Below are the calculated formation energy and volume per atom of 9 crystals of space group Cm. All values were obtained with rev-vdW-DF2 in CP2K.

<table>
<tr><th>crystal</th><th>formation energy (eV/atom)</th><th>volume per atom (Å³)</th></tr>
<tr><td>TaMoCN</td><td>-0.798</td><td>10.65</td></tr>
<tr><td>CdHgS2</td><td>-0.478</td><td>26.40</td></tr>
<tr><td>NbMo3Te6Se2</td><td>-0.365</td><td>25.81</td></tr>
<tr><td>Ge2Sb2S5</td><td>-0.329</td><td>24.37</td></tr>
<tr><td>Ge2Sb2Se5</td><td>-0.220</td><td>27.21</td></tr>
<tr><td>As2SeS2</td><td>-0.198</td><td>22.32</td></tr>
<tr><td>GaIn4Sb2As3</td><td>-0.131</td><td>31.02</td></tr>
<tr><td>SbAsTe2Se</td><td>-0.100</td><td>29.53</td></tr>
<tr><td>Ge2Sb2Te5</td><td>-0.089</td><td>32.61</td></tr>
</table>

Where the formation energy is higher, the volume per atom is usually larger as well. The tendency does not hold for As2SeS2 and CdHgS2. Although As2SeS2 has the higher formation energy, -0.198 eV/atom compared with -0.478 eV/atom, its volume per atom of 22.32 Å³ is smaller than the 26.40 Å³ of CdHgS2.

Some of these crystals exist only on paper, and calculations of this type do not tell whether all of them can be made.